Table of work function and maximum atomic spin moment for films that contain cobalt

The table lists the work function and maximum atomic spin moment of 7 films that contain cobalt. All values were calculated with LDA in SIESTA 5.4.2. The crystal structures were relaxed beforehand with PBE.

<table>
<tr><th>crystal</th><th>crystal structure</th><th>film</th><th>work function (eV)</th><th>max. spin moment of an atom (μB)</th></tr>
<tr><td>CoRh(110)</td><td>P4/mmm</td><td>5.6 Å</td><td>4.938</td><td>1.78</td></tr>
<tr><td>Fe2CoPd(110)</td><td>P4/mmm</td><td>3.9 Å</td><td>4.810</td><td>2.98</td></tr>
<tr><td>Co3Mo(0001)</td><td>P6_3/mmc</td><td>8.2 Å</td><td>5.128</td><td>0.62</td></tr>
<tr><td>MnCoAs2(100)</td><td>Pmn2_1</td><td>6.9 Å</td><td>4.803</td><td>3.35</td></tr>
<tr><td>Fe2Co3Ru(100)</td><td>–</td><td>8 Å, Ru at the surface</td><td>4.489</td><td>2.65</td></tr>
<tr><td>Co2B(101)</td><td>I4/mcm</td><td>4.8 Å</td><td>4.851</td><td>1.11</td></tr>
<tr><td>CoAg(10-10)</td><td>R-3m</td><td>4.7 Å</td><td>4.828</td><td>1.89</td></tr>
</table>

In most pairs of crystals, the one with the larger maximum atomic spin moment has the smaller work function. CoRh(110) and Co2B(101) go against this. Although CoRh(110) has the larger maximum atomic spin moment of the two (1.78 μB and 1.11 μB), its work function of 4.938 eV is larger than the 4.851 eV of Co2B(101).